Here we compare 12 crystals of space group Immm that contain tin. We calculate their mean nearest-neighbour distance and formation energy with PBEsol, using VASP. We cannot tell from such calculations whether every crystal here can be made. A few of them exist only on paper.

```
crystal	mean nearest-neighbour distance (Å)	formation energy (eV/atom)
Hf2SiSnO8	1.907	-2.8741
ZrSi2SnO8	1.845	-2.5614
Ti2MoSnO8	1.980	-2.4534
HfGeSn2O8	1.974	-2.1904
Ca2Hf2SnCl5	2.676	-1.4048
SnPbBr2O	2.569	-1.0932
Mg2SnS3	2.612	-1.0685
Mg2SnTe3	2.976	-0.6254
Sn5Se4S	2.936	-0.4443
NiCuPd2Sn2	2.628	-0.2947
CuAgAu2Sn2	2.723	-0.1096
CuAg3Sn2	2.747	0.0259
```

The formation energy ranges from -2.8741 eV/atom for Hf2SiSnO8 to 0.0259 eV/atom for CuAg3Sn2. The mean nearest-neighbour distance and the formation energy mostly go up together in this table. Compare Mg2SnTe3 and CuAgAu2Sn2. The mean nearest-neighbour distance of Mg2SnTe3 is larger, 2.976 Å against 2.723 Å, but its formation energy is lower: -0.6254 eV/atom against -0.1096 eV/atom.